**Calculated minimum direct gaps of crystals of two elements**

For this screening we calculated the minimum direct gaps of 6 crystals of two elements using PBE+D2 as implemented in ABINIT 10.8.3, and the results are collected in the table. Structural relaxation was done in a separate step with PBEsol, ahead of these calculations. The mean atomic mass listed for each crystal is fixed by its formula and is not an outcome of the calculations.

| crystal | minimum direct gap (eV) | mean atomic mass (u) |
|---|---|---|
| BN (wurtzite) | 8.36 | 12.4 |
| SiC (wurtzite) | 3.98 | 20.0 |
| SiC (P6_3mc) | 3.15 | 20.0 |
| AlN (wurtzite) | 4.18 | 20.5 |
| Si11Sn (P-4m2) | 0.31 | 35.6 |
| ZnS (zinc blende) | 2.22 | 48.7 |

Crystals with a larger minimum direct gap mostly have a lower mean atomic mass, though the trend is not strict. Not every crystal fits, though. AlN has a minimum direct gap of 4.18 eV against 3.15 eV for SiC (P6_3mc), but its mean atomic mass, at 20.5 u, is higher than the 20.0 u of SiC (P6_3mc).

Averaged over the 3 crystals that contain silicon, the minimum direct gap is 2.48 eV. For the others it is 4.92 eV. At the top of the range, the minimum direct gap of BN is largest, at 8.36 eV. At the bottom sits Si11Sn, with 0.31 eV.